Crystals of three elements: calculated band gaps

For this exercise we take 12 crystals of three elements and tabulate their band gaps, values that were calculated with HSEsol using VASP 6.6.1. The calculations were done on structures relaxed beforehand with a separate method, PBE. The mean atomic mass in the table is not a result of the calculations but follows directly from the formula.

```
crystal          mean atomic mass (u)  band gap (eV)
B2PN (P-4m2)                       17            1.3
LiScF4 (R-3m)                      21            8.3
LiNbO3 (R3c)                       30            4.9
Mg4SnN4 (P-43m)                    30            1.6
Li5HfP3 (C2/c)                     34            1.6
Zr3TiO8 (Amm2)                     37            4.2
InBP2 (P-4m2)                      47            0.8
Al2SbP (R3m)                       52            1.0
LaOF (P4/nmm)                      58            6.1
Cu2AsCl (P3m1)                     59            0.0
LaLuO3 (P3m1)                      72            5.6
AlBi3O6 (R3)                       75            3.4
```

The band gap is largest for LiScF4, at 8.3 eV, and smallest for Cu2AsCl, at 0.0 eV. No clear connection between the band gap and the mean atomic mass can be read from these values. For the 4 crystals that contain phosphorus, the band gap averages 1.2 eV, whereas the remaining crystals have a mean of 4.3 eV.